### Survey of crystals that contain gallium: volume per atom and band gap

Calculations with PBEsol+D3(BJ) in GPAW give the volume per atom and band gap of the 9 crystals that contain gallium listed below.

| crystal | volume per atom (Å³) | band gap (eV) |
|---|---|---|
| GaAlN2 (R3m) | 11.03 | 2.7 |
| AlGaIn2O6 (R3) | 10.77 | 2.1 |
| AlGaIn2P4 (P-42m) | 22.21 | 1.3 |
| GaAlAs2 (P-4m2) | 22.38 | 1.1 |
| GaCuO2 (P6_3/mmc) | 10.95 | 0.9 |
| GaSe (P-6m2) | 23.12 | 0.8 |
| GaInSbAs (Pmm2) | 27.44 | 0.0 |
| SrAl2GaSi (P-3m1) | 22.09 | 0.0 |
| GaInSb2 (P-4m2) | 30.32 | 0.0 |

The 5 crystals that contain aluminium have a mean band gap of 1.4 eV, the others one of 0.4 eV. There is a tendency for the volume per atom to be smaller in crystals whose band gap is larger. AlGaIn2P4 and GaCuO2 go against the tendency. With 1.3 eV against 0.9 eV, the band gap of AlGaIn2P4 is larger, while its volume per atom, 22.21 Å³, is larger than that of GaCuO2, 10.95 Å³. Another exception: GaAlAs2 has a larger band gap than SrAl2GaSi (1.1 eV against 0.0 eV), yet its volume per atom is larger, 22.38 Å³ compared with 22.09 Å³.